Computed effective hole mass and band gap for crystals that contain zinc

In a series of SIESTA 5.4.2 calculations with RPBE, the effective hole mass and band gap were determined for 10 crystals that contain zinc, and the table summarizes the outcome. The crystal structures were taken from an earlier relaxation with PBE. The mean atomic mass in the table is not a result of the calculations but follows directly from the chemical formula.

```
crystal,structure,mean atomic mass (u),hole mass (mₑ),band gap (eV)
Mg5ZnO6,P2/m,24,1.29,3.60
ZnSiN2,P3m1,30,0.62,0.70
MgZn6O7,Cm,38,0.58,1.25
Zn2GeSnO6,R3,42,2.46,1.76
Mg2ZnCdS4,P3m1,44,0.63,2.22
K2Zn3P2Br2,Ima2,55,1.19,2.45
MgZn4Te5,R3m,92,0.25,1.50
Mg2Zn2HgTe5,R3m,102,0.26,0.89
Mg2ZnHgTe4,R3m,103,0.24,0.90
ZnCdPb6Se8,P2/m,128,0.21,0.62
```

As a rule, though not without exceptions, the crystals with a higher mean atomic mass are those with a smaller effective hole mass. Not all crystals follow the trend, as K2Zn3P2Br2 and MgZn6O7 show. The mean atomic mass is higher for K2Zn3P2Br2 (55 u versus 38 u), but the effective hole mass of K2Zn3P2Br2, 1.19 mₑ, is larger than that of MgZn6O7, 0.58 mₑ. Splitting the table into the 3 crystals that contain oxygen and the rest, we obtain mean effective hole mass values of 1.44 mₑ and 0.49 mₑ, respectively.